For 21 crystals of four elements, the mean nearest-neighbour distance and formation energy were calculated with PET-MAD-S 1.6 using UPET, and the results are collected in the following table. Unlike the other columns, the mean atomic mass is not calculated but follows directly from the formula.

| crystal | structure | mean nearest-neighbour distance (Å) | formation energy (eV/atom) | mean atomic mass (u) |
|---|---|---|---|---|
| Pb10TeSe5S4 | Amm2 | 3.002 | -0.6554 | 136 |
| CaLa4HgSe8 | I-4 | 2.948 | -1.9940 | 102 |
| GeSn2Te2Se | P3m1 | 2.912 | -0.2276 | 107 |
| ZnCd3Te3Se | R3m | 2.691 | -0.6191 | 108 |
| MgZn2Te2Se | P3m1 | 2.605 | -0.8065 | 82 |
| La3Sc3Tl2C2 | P-4m2 | 2.594 | -0.4872 | 98 |
| Zn2CdTe2Se | P3m1 | 2.590 | -0.6255 | 96 |
| LuCuSeS | I4_1md | 2.470 | -1.3378 | 87 |
| GaIn2Sb2N | P3m1 | 2.416 | 0.0952 | 93 |
| AlGaAsP | I2_12_12_1 | 2.393 | -0.5736 | 51 |
| ZnGeAsP | I2_12_12_1 | 2.381 | -0.2544 | 61 |
| Al4In2As5N | P3m1 | 2.350 | -0.4611 | 61 |
| Al2AgAuS4 | I-4 | 2.333 | -0.8297 | 61 |
| Ti4AlInN2 | P-3m1 | 2.290 | -1.2725 | 45 |
| GeSnSeS3 | P1 | 2.280 | -0.4157 | 61 |
| BeAg2GeS4 | I-4 | 2.242 | -0.5660 | 53 |
| Ga4AsP2N | R3m | 2.223 | -0.3218 | 54 |
| Nb2WCN2 | P3m1 | 2.200 | -0.8869 | 68 |
| KTiCuN2 | P-4m2 | 2.178 | -0.7032 | 36 |
| Al2Ga4SbN5 | Pm | 1.969 | -0.4649 | 44 |
| GaInBN3 | P3m1 | 1.782 | -0.1815 | 40 |

Within this set, the mean nearest-neighbour distance and the formation energy do not follow each other in any clear way. GaIn2Sb2N has the highest formation energy in the table, 0.0952 eV/atom, and CaLa4HgSe8 the lowest formation energy, -1.9940 eV/atom. The 5 crystals that contain gallium have a mean formation energy of -0.2893 eV/atom, the others one of -0.7589 eV/atom.